The table below lists band gap, effective hole mass and effective electron mass for 8 crystals of space group P-4m2. All values are calculated, using r2SCAN in VASP 6.6.1. Before these runs, the structures were relaxed with a different method, PBEsol.

```json
[
  {"crystal": "TiSiC2", "band gap (eV)": 0.8, "hole mass (mₑ)": 1.2, "electron mass (mₑ)": 0.513},
  {"crystal": "YInN2", "band gap (eV)": 0.9, "hole mass (mₑ)": 1.0, "electron mass (mₑ)": 0.234},
  {"crystal": "InBN2", "band gap (eV)": 1.1, "hole mass (mₑ)": 0.4, "electron mass (mₑ)": 0.187},
  {"crystal": "YAlN2", "band gap (eV)": 1.3, "hole mass (mₑ)": 1.2, "electron mass (mₑ)": 0.320},
  {"crystal": "LaTaO4", "band gap (eV)": 2.4, "hole mass (mₑ)": 4.7, "electron mass (mₑ)": 0.837},
  {"crystal": "Li4Ti2SiSnO10", "band gap (eV)": 3.9, "hole mass (mₑ)": 1.6, "electron mass (mₑ)": 2.117},
  {"crystal": "Li4Ti2SiGeO10", "band gap (eV)": 4.0, "hole mass (mₑ)": 1.6, "electron mass (mₑ)": 2.463},
  {"crystal": "ZrHf2Si4SnO16", "band gap (eV)": 4.0, "hole mass (mₑ)": 2.3, "electron mass (mₑ)": 0.629}
]
```

Of these crystals, 4 contain oxygen. Their mean band gap is 3.6 eV, against 1.0 eV for the rest. Effective electron mass and band gap tend to go together. Where the effective electron mass is larger, the band gap is usually larger too. Compare TiSiC2 with InBN2. TiSiC2 has a larger effective electron mass (0.513 mₑ against 0.187 mₑ). Its band gap, though, is smaller: 0.8 eV against 1.1 eV.